For 11 crystals that contain sodium, the table gives the band gap, density and mean nearest-neighbour distance as we calculate them with PBEsol, using GPAW.

```
crystal	structure	band gap (eV)	density (g/cm³)	mean nearest-neighbour distance (Å)
RbK3Na4S4	P-43m	2.24	2.02	3.02
NaMnFeAs2	Cmme	0.00	5.51	2.50
NaRhGe3	I4mm	0.00	5.98	2.58
NaLi3Ga4S8	P-4	2.81	2.86	2.35
NaGa8Pd	C2/m	0.00	5.99	2.60
NaLiSe	half-Heusler	2.49	2.72	2.78
NaAuH2O2	Pm	0.00	6.48	1.45
KNa4CuSb2	R-3m	0.64	3.28	2.94
NaMgGa8	C2/m	0.00	5.11	2.66
NaN3	R-3m	4.02	1.87	1.51
NaLaSe2	R-3m	2.05	4.79	3.01
```

As a tendency, the table pairs a larger band gap with a lower density. NaLi3Ga4S8 and RbK3Na4S4 go against this tendency. The band gap of NaLi3Ga4S8 is larger (2.81 eV against 2.24 eV), yet its density is higher (2.86 g/cm³ against 2.02 g/cm³).